Below are Drude plasma energy and Fermi velocity of 11 crystals of space group P4/mmm. All values come from r2SCAN calculations in the unnamed plane-wave code.

| crystal | Drude plasma energy (eV) | mean Fermi velocity (×10⁵ m/s) |
|---|---|---|
| InAg2Sn | 8.489 | 11.92 |
| ZnPd | 7.396 | 11.18 |
| ZrTiN2 | 7.758 | 7.39 |
| AlCuPd2 | 4.927 | 7.24 |
| Al2CuRu | 5.751 | 6.99 |
| CoNiSi2 | 5.317 | 4.35 |
| Pt3Ru | 7.067 | 3.77 |
| TaCo2Ir | 4.452 | 3.55 |
| Zr2TiAl | 4.683 | 3.31 |
| Ta2CuW | 4.779 | 3.13 |
| NbNi2Rh | 2.943 | 2.52 |

The Fermi velocity ranges from 2.52 ×10⁵ m/s for NbNi2Rh to 11.92 ×10⁵ m/s for InAg2Sn. Where the Drude plasma energy is higher, the Fermi velocity is mostly higher as well. Against this tendency, Pt3Ru has a higher Drude plasma energy than AlCuPd2 (7.067 eV against 4.927 eV) and still a lower Fermi velocity (3.77 ×10⁵ m/s against 7.24 ×10⁵ m/s). The tendency also fails for Ta2CuW and TaCo2Ir. With Drude plasma energy values of 4.779 eV and 4.452 eV, Ta2CuW has the higher Drude plasma energy, yet its Fermi velocity, 3.13 ×10⁵ m/s, is lower than that of TaCo2Ir, 3.55 ×10⁵ m/s.